On the elastic constant C44 and Poisson's ratio of crystals that contain molybdenum

In this section we turn to 8 crystals that contain molybdenum, whose elastic constant C44 and Poisson's ratio were calculated with PET-OMat-S using UPET 0.3.1 and are set out in the table below.

| crystal | structure | C44 (GPa) | Poisson's ratio |
|---|---|---|---|
| VCrMo4N6 | P3m1 | 264.91 | 0.229 |
| W3Mo5N8 | P3m1 | 211.87 | 0.260 |
| TaMo2CN2 | P3m1 | 166.07 | 0.265 |
| Ta2WMoN4 | P-6m2 | 154.48 | 0.280 |
| TiAlMoC | P-3m1 | 119.15 | 0.209 |
| RuMoSi3Ge | P4mm | 100.94 | 0.347 |
| Co5Mo3 | R32 | 76.71 | 0.369 |
| HfMo2CN2 | P3m1 | 59.62 | 0.359 |

Of the crystals listed, VCrMo4N6 has the highest elastic constant C44, 264.91 GPa, and HfMo2CN2 the lowest, at 59.62 GPa. A tendency can be seen between the two properties, in that a higher Poisson's ratio usually comes with a lower elastic constant C44. The tendency does not hold everywhere. Compared with TiAlMoC, W3Mo5N8 has the higher Poisson's ratio (0.260 against 0.209) but an elastic constant C44 that is higher, 211.87 GPa against 119.15 GPa. Averaged over the 5 crystals that contain nitrogen, the elastic constant C44 comes to 171.39 GPa, compared with 98.93 GPa for the remainder.